### Calculated maximum atomic spin moments for crystals that contain germanium

Using SIESTA 5.4.2 with AM05, we calculated the maximum atomic spin moments for 8 crystals that contain germanium. The table shows what came out. The calculations start from structures that had already been relaxed with PBEsol. Note for the mean atomic mass: it comes from the formula alone, not from the calculations.

| crystal | structure | max. spin moment of an atom (μB) | mean atomic mass (u) |
|---|---|---|---|
| Mn3Ge | P6_3/mmc | 1.4 | 59.4 |
| Co6Si5Ge | Pmm2 | 0.3 | 47.2 |
| Mn3Ge | Cu3Au type | 1.6 | 59.4 |
| Fe2SiGe | P-6m2 | 1.2 | 53.1 |
| Fe2SiGe | P2_1 | 1.0 | 53.1 |
| CoGe | CsCl type | 0.6 | 65.8 |
| Co3NiSi3Ge | Amm2 | 0.3 | 49.0 |
| HfMn3Fe3SiGe5 | P2 | 1.7 | 69.4 |

If we split the table, the 3 crystals that contain cobalt come to a mean maximum atomic spin moment of 0.4 μB, compared with 1.4 μB for the others. Crystals with a larger maximum atomic spin moment mostly have a higher mean atomic mass as well. The tendency does not hold everywhere. Compare Fe2SiGe (P-6m2) and CoGe: the maximum atomic spin moment is 1.2 μB for Fe2SiGe (P-6m2) and 0.6 μB for CoGe, while the mean atomic mass is 53.1 u for Fe2SiGe (P-6m2) and 65.8 u for CoGe, so the mean atomic mass of Fe2SiGe (P-6m2) is lower.